### Formation energy, volume per atom and lattice parameter c for a set of crystals of space group R3 that contain gold

For 6 crystals of space group R3 that contain gold I computed the formation energy, volume per atom and lattice parameter c with PET-OMAD-S in UPET 0.3.1, and the results are collected in the table below.

| crystal | formation energy (eV/atom) | volume per atom (Å³) | c (Å) |
|---|---|---|---|
| InAgAu4 | −0.10 | 17.47 | 14.229 |
| InAu4Sn | −0.09 | 19.47 | 13.093 |
| InAu4Bi | −0.05 | 20.09 | 13.526 |
| CuAgAu4Sn6 | −0.14 | 21.81 | 16.341 |
| CuAuSn2 | −0.13 | 20.44 | 15.697 |
| InAu4Sb | −0.04 | 19.62 | 13.307 |

Of all the entries, CuAgAu4Sn6 shows the largest lattice parameter c (16.341 Å) and InAu4Sn the smallest (13.093 Å). Crystals with a higher formation energy tend to have a smaller lattice parameter c, though the trend is not strict. This does not hold for InAu4Bi and InAu4Sn: the formation energy of InAu4Bi is higher (−0.05 eV/atom compared with −0.09 eV/atom), but its lattice parameter c is larger, 13.526 Å against 13.093 Å. The mean lattice parameter c is 15.044 Å over the 3 crystals that contain tin and 13.687 Å over the others.